For each of 11 point defects in crystals that contain caesium, the table gives the maximum gap near the Fermi level and defect formation energy as calculated with PBEsol in VASP.

```
crystal      crystal structure                                                                       defect  max. gap near the Fermi level (eV)  defect formation energy (eV)
CsInO2                P6_3/mmc                                            In interstitial, cell of 33 atoms                               0.739                           6.2
Cs2SnCl6                 Fm-3m                                                 Cl vacancy, cell of 35 atoms                               1.768                           2.2
Cs4Au6S5                  P31m                                    S vacancy (3-fold site), cell of 29 atoms                               2.044                           1.6
Cs2LiIrC6N6              Fm-3m                                                 Cs vacancy, cell of 31 atoms                               5.502                           5.3
Cs2HfCl6                 Fm-3m                                                 Hf vacancy, cell of 35 atoms                               2.426                          13.0
CsKH2F4                   I422  Cs-on-K antisite, +1.6% biaxial strain in the (001) plane, cell of 32 atoms                               6.647                          -0.2
CsAs4F13                   I-4                                    F vacancy (site 2 of 4), cell of 35 atoms                               2.504                           4.3
CsBe2BO3F2                 R32                                            Cs interstitial, cell of 37 atoms                               4.310                           2.7
CsBC7                     Amm2                                                  B vacancy, cell of 35 atoms                               0.507                           6.8
CsMnSb                  P4/nmm                                             B interstitial, cell of 25 atoms                               0.210                           1.4
CsNbWO6                   Imma                                                 Cs vacancy, cell of 35 atoms                               2.881                           5.3
```

Sorting by defect formation energy does not bring the maximum gap near the Fermi level into any clear order. Of the entries, 3 contain fluorine. Their mean maximum gap near the Fermi level is 4.487 eV, compared with 2.010 eV for the others. The largest maximum gap near the Fermi level belongs to the Cs-on-K antisite in CsKH2F4 and the smallest maximum gap near the Fermi level to the B interstitial in CsMnSb.

Energies are given for neutral defects, taking the pure elements as the source and sink of atoms.